**Mean nearest-neighbour distance and surface energy of films with (001) faces**

Table below has 16 films with (001) faces. Columns: mean nearest-neighbour distance and surface energy. All values calculated with SevenNet-l3i5+D3(BJ) in SevenNet 0.13.0.

\begin{tabular}{lrrrr}
\hline
crystal & crystal structure & film & mean nearest-neighbour distance (Å) & surface energy (J/m²) \\
\hline
Li2CO3(001) & C2/c & 8.7 Å & 1.49 & 0.370 \\
Ag2CO3(001) & P2\_1/m & 9.8 Å & 1.59 & 0.532 \\
CdAs(001) & Pbca & 12.2 Å & 2.56 & 0.600 \\
Ba2HfO4(001) & I4/mmm & 13.6 Å & 2.28 & 0.705 \\
Ba2PbO4(001) & I4/mmm & 13.4 Å & 2.33 & 0.713 \\
ReTeS(001) & F-43m & 15.0 Å & 2.47 & 0.817 \\
LiErO2(001) & I4\_1/amd & 7.8 Å & 2.21 & 1.055 \\
HfGeO4(001) & I4\_1/a & 7.9 Å & 1.84 & 1.250 \\
MgO(001) & rock salt & 4.2 Å & 2.10 & 1.302 \\
ZrTiO4(001) & C2/m & 21.7 Å & 1.94 & 1.353 \\
ScTaO4(001) & P2/c & 7.7 Å & 1.93 & 1.648 \\
Al2O3(001) & C2/m & 10.9 Å & 1.77 & 1.783 \\
MgHfTiO5(001) & C2/m & 10.1 Å & 1.92 & 1.845 \\
SiGeO4(001) & P2\_1/c & 9.4 Å & 1.73 & 1.951 \\
ZrO2(001) & rutile & 4.8 Å & 2.02 & 2.297 \\
HfTiO4(001) & P2\_1 & 10.2 Å & 1.93 & 2.711 \\
\hline
\end{tabular}

Largest value of mean nearest-neighbour distance is for CdAs(001) (2.56 Å). Smallest is for Li2CO3(001) (1.49 Å). Checked mean nearest-neighbour distance against surface energy. No clear relation in this set.